We report the bulk modulus and longitudinal speed of sound of 11 crystals of space group Pc. The values were obtained from PET-MAD-S 1.6 calculations in UPET 0.3.1.

```
crystal       bulk modulus (GPa)  longitudinal speed of sound (km/s)
Mg2SiGeN4                    167                                8.90
ZrWTe4                        72                                3.57
CdPdP4                        76                                4.77
HfWO4                        226                                5.67
AlGaPN                       114                                7.20
HfTiTe4                       63                                3.63
TaNbAsP                      165                                5.60
CdCu2SnSe2S2                  63                                4.17
AlGaAsN                       87                                5.74
HgPdP4                        76                                4.19
HfWSe4                        95                                4.10
```

Crystals with a higher bulk modulus tend to have a higher longitudinal speed of sound as well. HfWSe4 and CdPdP4 run against this tendency. HfWSe4 has the higher bulk modulus of the two (95 GPa against 76 GPa), yet its longitudinal speed of sound is lower (4.10 km/s against 4.77 km/s). A further exception is found for HfWO4 relative to AlGaPN. Its bulk modulus of 226 GPa is higher than the value of 114 GPa for AlGaPN. Its longitudinal speed of sound, however, is lower, at 5.67 km/s compared with 7.20 km/s. The highest longitudinal speed of sound in the table belongs to Mg2SiGeN4, at 8.90 km/s, and the lowest longitudinal speed of sound to ZrWTe4, at 3.57 km/s. The mean longitudinal speed of sound is 7.28 km/s among the 3 crystals that contain nitrogen and 4.46 km/s among the others. Calculations such as these cannot show whether every crystal in the set can be made. Some are known only on paper.